Listed below are 13 crystals of space group I-4m2 that contain oxygen together with their density and electronic permittivity. These quantities were computed with PBEsol, and the calculations were run in VASP.

| crystal | density (g/cm³) | electronic relative permittivity |
|---|---|---|
| SiGeO4 | 4.8 | 3.6 |
| Li2MgZrO4 | 4.1 | 4.0 |
| ZrSiO4 | 4.4 | 4.1 |
| Si2GeSnO8 | 5.2 | 4.2 |
| MgZn2O3 | 4.7 | 4.2 |
| ZrSnO4 | 5.4 | 4.3 |
| HfGe2SnO8 | 6.8 | 4.4 |
| YTaO4 | 6.3 | 4.5 |
| NaLu2AgO4 | 8.8 | 4.7 |
| TiSiO4 | 3.8 | 5.0 |
| YV2BiO8 | 5.3 | 5.1 |
| Ti2SiGeO8 | 4.5 | 6.0 |
| Ti2SiSnO8 | 4.8 | 6.3 |

No evident connection between the electronic permittivity and the density can be discerned in these data. Among the crystals in the table, 3 contain titanium. Their mean electronic permittivity is 5.8, compared with 4.3 for the remainder. It should be recognized that such calculations cannot determine whether every crystal listed can actually be prepared. Several are known only from theory.